This section reports the elastic constant C11 and mean nearest-neighbour distance of 10 crystals of space group P6_3/mmc. The values were calculated with UPET, using PET-MAD-S 1.6. Mean atomic masses were derived from the formulas and are not outputs of the calculations.

| crystal | C11 (GPa) | mean atomic mass (u) | mean nearest-neighbour distance (Å) |
|---|---|---|---|
| C | 1103.22 | 12.01 | 1.54 |
| GaInSe3 | 85.30 | 84.29 | 2.60 |
| Zr4AlN3 | 312.12 | 54.24 | 2.37 |
| CaInAs | 46.19 | 76.61 | 3.05 |
| AlW3C2 | 369.52 | 100.42 | 2.23 |
| Ti3AlGe2 | 119.56 | 52.64 | 2.58 |
| LiBeSb | 143.37 | 45.90 | 2.62 |
| AlW2N | 441.40 | 102.17 | 2.32 |
| CuScO2 | 215.31 | 35.12 | 1.90 |
| CdCuSi | 145.85 | 68.01 | 2.53 |

- When the crystals are compared in pairs, the one with the higher elastic constant C11 usually has the smaller mean nearest-neighbour distance.
- Compare AlW2N and CuScO2: the elastic constant C11 is higher for AlW2N (441.40 GPa against 215.31 GPa), whereas the mean nearest-neighbour distance of AlW2N is larger (2.32 Å against 1.90 Å). This does not follow the tendency.
- The lowest elastic constant C11 was calculated for CaInAs, 46.19 GPa, whereas C reaches the highest elastic constant C11 in the set, 1103.22 GPa.